Below are the density, Young's modulus and lattice parameter c for 8 crystals of space group Fmm2 that contain carbon. All values were calculated with MACE-MPA-0 using MACE.

| crystal | density (g/cm³) | Young's modulus (GPa) | c (Å) |
|---|---|---|---|
| Si2GePb2C3 | 7.2 | 94.23 | 10.877 |
| TaNb7C8 | 8.2 | 229.39 | 10.596 |
| Nb4C3N | 7.6 | 233.26 | 10.518 |
| Si2GeSn2C3 | 5.3 | 126.74 | 10.407 |
| Ta2V2C3N | 10.3 | 280.02 | 10.162 |
| Ti2W2C3N | 10.3 | 350.21 | 10.151 |
| Ta2W2CN3 | 15.6 | 351.91 | 10.029 |
| Ta2V2CN3 | 10.7 | 309.41 | 10.000 |

In most cases, a crystal with a higher Young's modulus also has a higher density. Against this tendency, Nb4C3N has a higher Young's modulus than TaNb7C8 (233.26 GPa against 229.39 GPa) and still a lower density (7.6 g/cm³ against 8.2 g/cm³).